# Calculated substitution energy, maximum atomic spin moment and change in volume per atom of point defects in crystals that contain iridium

For 13 point defects in crystals that contain iridium I have computed the substitution energy, maximum atomic spin moment and change in volume per atom with PBEsol, using VASP. The results are collected in the table below.

```
crystal     crystal structure                      defect  substitution energy (eV)  max. spin moment of an atom (μB)  change in volume (%)
IrO2                 P4_2/mnm  Cr-doped, cell of 24 atoms                    -3.302                               2.1                 -1.34
Ir                        fcc  Mn-doped, cell of 27 atoms                    -0.776                               2.1                 -0.70
Al4Co2NiIr             P4/mmm  Pd-doped, cell of 32 atoms                    -0.267                               0.5                  1.28
PtIr7                    Cmmm  Co-doped, cell of 32 atoms                    -0.235                               1.3                 -0.90
PtIr                     Pmmn  Co-doped, cell of 32 atoms                    -0.109                               1.7                 -0.84
IrRu                     R-3m  Fe-doped, cell of 32 atoms                     0.058                               2.1                 -0.44
PtIrMo6                  Pm-3  Fe-doped, cell of 32 atoms                     0.509                               2.2                 -0.58
LiIr                  WC type  Co-doped, cell of 36 atoms                     0.689                               1.3                 -0.74
Al3CoCuIr                P4mm  Si-doped, cell of 24 atoms                     0.773                               0.3                 -0.60
Zn11Ir2                 I-43m  Fe-doped, cell of 26 atoms                     0.936                               1.9                 -1.18
Al4RhIr                P4/mmm  Mn-doped, cell of 24 atoms                     1.384                               0.7                 -0.89
Al3Ir              Cu3Au type  Mn-doped, cell of 32 atoms                     1.706                               2.0                 -0.13
AlIr                CsCl type  Fe-doped, cell of 32 atoms                     1.989                               3.1                 -0.12
```

I have looked for a pattern linking change in volume per atom and maximum atomic spin moment in these data and found none that is clear.